### Calculated mean nearest-neighbour distance and minimum direct gap of crystals that contain germanium

In the following table I have gathered the mean nearest-neighbour distance and minimum direct gap of 18 crystals that contain germanium, which were obtained from PBEsol calculations carried out in Quantum ESPRESSO.

| crystal | mean nearest-neighbour distance (Å) | minimum direct gap (eV) |
|---|---|---|
| Cs2GePbI6 (Fm-3m) | 3.208 | 0.74 |
| InCuGeSe4 (I-4) | 2.420 | 0.59 |
| SiGe7 (C2/m) | 2.420 | 0.19 |
| Si7Ge (P-4m2) | 2.359 | 0.56 |
| Ca6GeO8 (Fm-3m) | 2.169 | 2.80 |
| BaGeO3 (P6_3/mmc) | 2.107 | 3.65 |
| K2GePbO4 (C2) | 2.073 | 3.00 |
| LaTiAlGeO6 (F-43m) | 2.042 | 2.67 |
| SrSiGePbO6 (Pmmm) | 2.000 | 1.12 |
| Mg2GeSnO6 (C2/m) | 1.986 | 2.34 |
| LiTlGeF6 (F-43m) | 1.978 | 4.71 |
| Si5GeC6 (P3m1) | 1.892 | 3.00 |
| Zr2TiGeO8 (Cm) | 1.889 | 3.55 |
| Cu2GeO2 (C2/c) | 1.881 | 1.31 |
| LaTaGe2O8 (I-4m2) | 1.841 | 3.13 |
| CaGeO3 (R-3c) | 1.834 | 2.90 |
| GeO2 (I-42d) | 1.755 | 4.04 |
| HfSiGeO6 (P2) | 1.696 | 4.60 |

The two ends of the range of mean nearest-neighbour distance are Cs2GePbI6, with the largest mean nearest-neighbour distance of 3.208 Å, and HfSiGeO6, with the smallest mean nearest-neighbour distance of 1.696 Å. The minimum direct gap and the mean nearest-neighbour distance appear to be inversely linked, since a larger minimum direct gap generally comes with a smaller mean nearest-neighbour distance in this set. When BaGeO3 and Cu2GeO2 are compared, the tendency is reversed: BaGeO3 has the larger minimum direct gap, 3.65 eV against 1.31 eV, yet its mean nearest-neighbour distance is larger, 2.107 Å against 1.881 Å. Likewise, when LiTlGeF6 is compared with CaGeO3, the minimum direct gap is larger for LiTlGeF6 (4.71 eV rather than 2.90 eV), and yet its mean nearest-neighbour distance is larger (1.978 Å rather than 1.834 Å).